We calculated the ionisation energy and band gap of 7 films with (001) faces with r2SCAN+D3(BJ). The runs were done in VASP. The table shows the results. Before these calculations, the structures were relaxed with r2SCAN.

```
crystal      crystal structure    film  ionisation energy (eV)  band gap (eV)
MgF2(001)               rutile   7.5 Å                   8.164          6.896
Sb2O3(001)                Pccn  10.8 Å                   5.371          2.077
GeO2(001)             P4_12_12   5.4 Å                   8.375          2.762
SiGeO4(001)            P-42_1m  16.7 Å                   6.627          1.647
PbF2(001)             P4_12_12  10.0 Å                   6.647          4.432
CaSO4(001)                Cmcm  10.5 Å                   7.459          6.335
CdO(001)             rock salt   7.1 Å                   4.991          0.271
```

The band gap ranges from 0.271 eV for CdO(001) to 6.896 eV for MgF2(001). The band gap and the ionisation energy tend to rise together. A larger band gap mostly goes with a higher ionisation energy. CaSO4(001) is an exception. Its band gap is larger than that of GeO2(001) (6.335 eV against 2.762 eV). But its ionisation energy is lower: 7.459 eV against 8.375 eV.